# Calculated density of states near the Fermi level and work function of films that contain aluminium

We compute the density of states near the Fermi level and work function of 14 films that contain aluminium with PBEsol, using SIESTA, and collect the results in the table below.

```
crystal           crystal structure                     film  DOS within 0.2 eV of the Fermi level (states/eV per atom)  work function (eV)
Ti3AlGaSn(100)                    –   8 Å, Sn at the surface                                                        1.0                 3.9
Al2Ga13W6(100)                    –  14 Å, Al at the surface                                                        0.5                 4.3
Al2RuN3(010)                   Pmmn                    4.2 Å                                                        0.4                 4.0
AlFeCoNi(110)                  P4mm                    6.1 Å                                                        0.5                 4.7
AlCo(001)                     P2_13                    9.1 Å                                                        1.2                 4.4
Al2CoAg(110)                 P4/mmm                    6.0 Å                                                        0.7                 4.6
AlW2Ge3(101)                      –  12 Å, Al at the surface                                                        0.6                 4.3
AlPd8(001)                        –   8 Å, Al at the surface                                                        1.2                 5.0
Al2Au(111)             antifluorite                   17.3 Å                                                        0.4                 4.3
Al4InCo(001)                      –  13 Å, In at the surface                                                        0.6                 3.8
Al3Ni2Rh(001)                  C2/m                   12.4 Å                                                        0.5                 4.7
Li3Al2Ga2In(110)                  –   9 Å, In at the surface                                                        0.2                 3.7
MnAlNi2(110)                Heusler                    6.1 Å                                                        0.6                 4.6
Al2In3N5(110)                     –   8 Å, Al at the surface                                                        0.2                 5.0
```

Averaged over the 3 crystals that contain gallium, the work function is 4.0 eV. The other crystals give a mean of 4.5 eV. The entries do not reveal a consistent dependence of the density of states near the Fermi level on the work function.